Maximum zone-centre phonon frequency without LO shift, minimum optical phonon frequency and density of crystals that contain arsenic

Below are 16 crystals that contain arsenic. The columns give their maximum zone-centre phonon frequency without LO shift, minimum optical phonon frequency and density. These values come from MACE-MPA-0+D3(BJ) calculations in MACE. The mean atomic mass is not a calculated result. It follows from the formula.

\begin{tabular}{lrrrrr}
\hline
crystal & structure & max. phonon at Γ, no LO shift (cm⁻¹) & mean atomic mass (u) & min. optical phonon at Γ (cm⁻¹) & density (g/cm³) \\
\hline
Ga3SbAs2 & Imm2 & 255.48 & 80 & 61.3 & 5.402 \\
LiAsBr4 & C2/m & 295.67 & 67 & -32.9 & 4.172 \\
In5SbAs2P2 & I-4m2 & 307.25 & 91 & 40.1 & 5.263 \\
In3AsP2 & P6\_3mc & 334.14 & 80 & 29.1 & 4.977 \\
GaIn7As2P6 & Pm & 343.43 & 76 & 40.5 & 4.855 \\
Cu6Hg3As4S12 & R3 & 355.10 & 67 & 35.1 & 5.497 \\
GePbAsP & R3m & 361.67 & 96 & 12.6 & 5.550 \\
Ga4SbAsP2 & R3m & 364.80 & 67 & 43.3 & 4.892 \\
Ga6SbAsP4 & Cm & 370.05 & 62 & 67.8 & 4.678 \\
Ba2Ca2BiAsS & I4mm & 370.35 & 96 & 37.2 & 4.763 \\
AsCl3 & R-3 & 389.50 & 45 & 31.6 & 2.276 \\
Mg3ZnSi4As8 & P1 & 391.73 & 53 & 57.9 & 3.837 \\
BeSnAs2 & R3m & 424.69 & 69 & 66.2 & 5.208 \\
Al3AsP2 & Cc & 426.16 & 36 & 91.9 & 2.879 \\
CsCdAs3O6 & R3 & 784.04 & 51 & 50.3 & 4.200 \\
Si3As2O9 & P6\_3/m & 1051.73 & 27 & 63.9 & 3.245 \\
\hline
\end{tabular}

The mean atomic mass mostly falls as the maximum zone-centre phonon frequency without LO shift grows. A few crystals may break this pattern. An exception: Ba2Ca2BiAsS has a maximum zone-centre phonon frequency without LO shift of 370.35 cm⁻¹, above the 295.67 cm⁻¹ of LiAsBr4. Its mean atomic mass, 96 u, is higher than the 67 u of LiAsBr4. BeSnAs2 and Ga6SbAsP4 likewise go against the tendency. The maximum zone-centre phonon frequency without LO shift of BeSnAs2 (424.69 cm⁻¹) is higher than that of Ga6SbAsP4 (370.05 cm⁻¹). Even so, the mean atomic mass of BeSnAs2 (69 u) is higher than that of Ga6SbAsP4 (62 u). The maximum zone-centre phonon frequency without LO shift hardly differs between Ga4SbAsP2 and Ba2Ca2BiAsS. It is 364.80 cm⁻¹ and 370.35 cm⁻¹. The mean atomic mass is clearly different, at 67 u and 96 u. The table lists imaginary phonon frequencies as negative numbers. Any imaginary frequency means the structure is unstable as given.